We calculated the electron affinity, minimum direct gap and ionisation energy of 12 films that contain selenium with PBE0@PBE, using GPAW, and collect the results here. All calculations start from structures relaxed with r2SCAN.

| crystal | crystal structure | film | electron affinity (eV) | minimum direct gap (eV) | ionisation energy (eV) |
|---|---|---|---|---|---|
| Rb2Se(110) | antifluorite | 11.5 Å | 1.293 | 3.142 | 4.4 |
| SrSe(110) | rock salt | 13.2 Å | 1.687 | 3.466 | 5.2 |
| CaSe(110) | rock salt | 10.4 Å | 1.746 | 3.519 | 5.3 |
| Zn2BeSeS2(010) | Imm2 | 16.7 Å | 2.480 | 4.423 | 6.9 |
| Mg3SnPb2Se6(010) | C2/m | 12.4 Å | 2.965 | 2.008 | 5.0 |
| NaInSe2(11-20) | R-3m | 7.9 Å | 3.060 | 3.315 | 6.4 |
| Lu2Se3(010) | Immm | 5.5 Å | 3.137 | 3.669 | 6.7 |
| Pb3Se2S(010) | Immm | 9.1 Å | 3.156 | 2.041 | 5.2 |
| CdSe(110) | zinc blende | 4.3 Å | 3.267 | 3.436 | 6.7 |
| MgCdSeS(11-20) | P3m1 | 8.3 Å | 3.297 | 3.740 | 7.0 |
| Mg5Te3Se2(100) | C2/m | 18.3 Å | 3.446 | 2.549 | 6.0 |
| TlSe(101) | I4/mcm | 8.1 Å | 3.564 | 2.514 | 5.8 |

The ionisation energy and the minimum direct gap tend to move in the same direction here, so crystals with a higher ionisation energy generally have a larger minimum direct gap. Compare Mg5Te3Se2(100) and SrSe(110). The ionisation energy is higher for Mg5Te3Se2(100) (6.0 eV against 5.2 eV), but the minimum direct gap of Mg5Te3Se2(100) is smaller (2.549 eV against 3.466 eV), contrary to the trend. With almost equal ionisation energy (5.3 eV for CaSe(110), 5.2 eV for Pb3Se2S(010)), these two still differ clearly in minimum direct gap: 3.519 eV against 2.041 eV.